Reading a table of crystals that contain silicon: volume per atom and formation energy

For this exercise we take 12 crystals that contain silicon and tabulate their volume per atom and formation energy. Every value was calculated with PBE, using SIESTA 5.4.2.

| crystal | volume per atom (Å³) | formation energy (eV/atom) |
|---|---|---|
| CoIrSi2 (Pmn2_1) | 13.142 | -0.5697 |
| MnCoRuSi (F-43m) | 12.219 | -0.4145 |
| LaAg3Si2 (P6/mmm) | 20.299 | -0.1158 |
| WSi2 (P6_222) | 13.688 | -0.2635 |
| ZnSiAsP (R3m) | 21.394 | -0.0293 |
| PdRuSiGe (Pmn2_1) | 15.108 | -0.4469 |
| Ni3PtSi8 (R-3m) | 14.342 | -0.3452 |
| NiPd2PtSi3Ge (Pm) | 14.960 | -0.4869 |
| TaNbMoSi6 (P222_1) | 14.345 | -0.4964 |
| CoNiRu2Si8 (P2/m) | 14.211 | -0.3339 |
| PdPtSi2 (P2_1/m) | 15.344 | -0.5821 |
| Pd5PtSiGe2 (Pm) | 15.364 | -0.5495 |

Knowing the volume per atom of a crystal in this table tells us little about its formation energy. The 3 crystals that contain cobalt have a mean volume per atom of 13.191 Å³, while the others average 16.094 Å³. No crystal in the table exceeds the volume per atom of ZnSiAsP, which is 21.394 Å³, and none falls below that of MnCoRuSi, which is 12.219 Å³.